The table below lists the density, effective electron mass, mean nearest-neighbour distance and band gap of 7 crystals that contain lutetium, calculated with AM05 in VASP.

```
crystal            density (g/cm³)  electron mass (mₑ)  mean nearest-neighbour distance (Å)  band gap (eV)
LuYV2O8 (I-4)                5.924                 2.5                                 1.83            2.6
LuScAl2O6 (I-42m)            6.463                 1.2                                 1.92            3.1
LuScV2O8 (I-4m2)             5.063                 1.1                                 1.79            2.7
LuYAl2O6 (Imm2)              6.859                 0.8                                 1.95            4.5
LaLuAl2O6 (I-42m)            7.496                 0.7                                 1.98            3.9
LuYAl2O6 (I-42m)             6.987                 0.7                                 1.95            3.8
LuYAl2O6 (P4/mmm)            6.965                 0.4                                 1.98            2.9
```

The band gap ranges from 2.6 eV for LuYV2O8 up to 4.5 eV for LuYAl2O6 (Imm2). On the whole, crystals with a higher density also tend to have a larger band gap, although the trend is not without exceptions. LuYAl2O6 (I-42m) is one case that doesn't fit. Its density of 6.987 g/cm³ is higher than the 6.859 g/cm³ of LuYAl2O6 (Imm2). Its band gap of 3.8 eV is smaller than the 4.5 eV of LuYAl2O6 (Imm2). Although the density of LuYAl2O6 (I-42m), 6.987 g/cm³, is close to that of LuYAl2O6 (P4/mmm), 6.965 g/cm³, the band gap of the two is clearly different: 3.8 eV against 2.9 eV. With AM05, the calculated band gaps are usually smaller than those obtained in measurements.